Calculated volume per atom, formation energy and minimum direct gap for crystals that contain tungsten

These 11 crystals that contain tungsten are listed with their volume per atom, formation energy and minimum direct gap, which we calculated with optB88-vdW in SIESTA 5.4.2.

```
crystal,volume per atom (Å³),formation energy (eV/atom),minimum direct gap (eV)
ZrWO5 (I4mm),19.849,-2.76,1.3
TiWO5 (I4mm),17.634,-2.63,0.7
WMoO4 (P-6m2),11.463,-2.18,1.2
WSnO5 (I4mm),19.284,-1.77,1.8
WMo3S8 (P-6m2),18.379,-1.20,1.5
WMoS4 (R3m),18.297,-1.18,1.5
WMoSe4 (P-6m2),21.378,-0.62,1.2
WMoSe4 (Cc),21.392,-0.59,1.1
WMoTe2S2 (P3m1),22.267,-0.57,1.2
WTeSe (P-6m2),23.794,-0.24,0.5
WMoTe4 (Cc),26.890,-0.08,0.9
```

The volume per atom spans from WMoO4, at 11.463 Å³, to WMoTe4, at 26.890 Å³. On the whole, the crystals with a higher formation energy are also the ones with a larger volume per atom. WMoS4 breaks this: its formation energy is higher than that of ZrWO5, -1.18 eV/atom against -2.76 eV/atom, yet its volume per atom is smaller, 18.297 Å³ against 19.849 Å³.